The table lists the outward shift of the neighbours, defect formation energy and maximum shift of a host atom of 9 point defects in crystals that contain lead, calculated with SevenNet-l3i5+D3(BJ) in SevenNet.

| crystal | crystal structure | defect | mean outward shift of neighbours (Å) | defect formation energy (eV) | max. shift of a host atom (Å) |
|---|---|---|---|---|---|
| BaPbF6 | R-3m | F vacancy, +1.6% biaxial strain in the (0001) plane, cell of 23 atoms | -0.035 | 2.5 | 0.4 |
| HfTiPb2O6 | Amm2 | Hf-on-Pb antisite, cell of 30 atoms | -0.311 | -2.3 | 0.9 |
| NbAlPb2O6 | P4/mmm | O vacancy (next to 2 Al), cell of 29 atoms | 0.271 | 4.3 | 0.3 |
| ZrTiPb2O6 | Cm | Pb vacancy (site 1 of 2), cell of 29 atoms | 0.313 | 4.0 | 0.4 |
| Cd2PbTe2Se | Cm | Cd vacancy (site 4 of 4), cell of 35 atoms | -0.201 | 1.1 | 0.3 |
| ScNbPb2O6 | Amm2 | Pb vacancy, cell of 29 atoms | 0.256 | 4.1 | 0.5 |
| GePbO4 | Cmmm | O vacancy (3-fold site), cell of 23 atoms | 0.183 | 1.9 | 0.2 |
| ZrHfPb2O6 | R3m | Hf-on-Pb antisite (site 1 of 2), cell of 30 atoms | -0.164 | 0.0 | 0.2 |
| Pb2I3Br | P3m1 | Pb vacancy (next to 3 Br and 3 I), cell of 23 atoms | 0.017 | 2.7 | 0.3 |

The largest outward shift of the neighbours belongs to the Pb vacancy in ZrTiPb2O6, at 0.313 Å. The smallest outward shift of the neighbours belongs to the Hf-on-Pb antisite in HfTiPb2O6, at -0.311 Å. Where the outward shift of the neighbours is larger, the defect formation energy is usually higher too. The Pb vacancy in ZrTiPb2O6 has a larger outward shift of the neighbours than the O vacancy in NbAlPb2O6 (0.313 Å against 0.271 Å). Its defect formation energy is nevertheless lower: 4.0 eV against 4.3 eV. Defect energies are for neutral defects and for atoms exchanged with the pure elements.